# Crystals of space group I4_1/amd and their computed band gaps

I calculated the band gaps of 9 crystals of space group I4_1/amd with r2SCAN, using VASP, and put the results in the table below. The crystal structures come from a prior PBEsol relaxation. I didn't compute the mean atomic mass. It is simply worked out from the formula.

| crystal | band gap (eV) | mean atomic mass (u) |
|---|---|---|
| Ta2N | 0.00 | 125.30 |
| LaPO4 | 5.74 | 38.98 |
| Ti2N | 0.00 | 36.58 |
| GeO2 | 3.06 | 34.88 |
| YPO4 | 6.72 | 30.65 |
| TiO2 | 2.55 | 26.62 |
| CaCrO4 | 2.45 | 26.01 |
| LiFeO2 | 0.00 | 23.70 |
| ScPO4 | 5.31 | 23.32 |

As far as I can tell, the mean atomic mass doesn't follow the band gap here, in either direction. Along ScPO4 5.31 eV, YPO4 6.72 eV, LaPO4 5.74 eV there is no steady trend in the band gap, even though only one element moves down the group. The mean band gap is 5.92 eV among the 3 crystals that contain phosphorus, against 1.34 eV among those that don't.